## Distance to the site's neighbours and change in volume per atom for a set of iodine-doped crystals

The table lists 8 iodine-doped crystals with their distance to the site's neighbours and change in volume per atom. We calculate all values with rev-vdW-DF2 in CP2K 2026.2.

```
crystal      crystal structure                                                               defect  mean distance to neighbours (Å)  change in volume (%)
Pb3SeS2                 I4/mmm                                            I-doped, cell of 30 atoms                           3.3345                  2.83
Sn3Se4S2                    Cm                                            I-doped, cell of 27 atoms                           3.1169                  3.58
Mo4Se7S                    R3m                                            I-doped, cell of 24 atoms                           2.8438                  2.52
TaMoSe2S2                P-6m2                                            I-doped, cell of 24 atoms                           2.7710                  0.25
MoSeS                   P6_3mc  I-doped, +1.5% biaxial strain in the (0001) plane, cell of 24 atoms                           2.8190                  2.94
RuBr3                 P6_3/mcm                                            I-doped, cell of 24 atoms                           2.6903                  1.52
HfPt3Te4Se4               P3m1                                            I-doped, cell of 36 atoms                           2.7564                  0.16
TaWMo2Se8                 Pmm2                                            I-doped, cell of 24 atoms                           2.7908                  0.44
```

The table shows a trend. The change in volume per atom is usually larger in crystals whose distance to the site's neighbours is larger. An exception is I-doped TaMoSe2S2 against I-doped RuBr3: I-doped TaMoSe2S2 has the larger distance to the site's neighbours of the two (2.7710 Å against 2.6903 Å), yet its change in volume per atom of 0.25 % is smaller than that of I-doped RuBr3 (1.52 %). Group the crystals. Those that contain sulfur (5 of them) average 2.9770 Å in distance to the site's neighbours. The remaining ones average 2.7458 Å. The distance to the site's neighbours of I-doped Pb3SeS2 is 3.3345 Å. This is the largest value here. The smallest value belongs to I-doped RuBr3, at 2.6903 Å.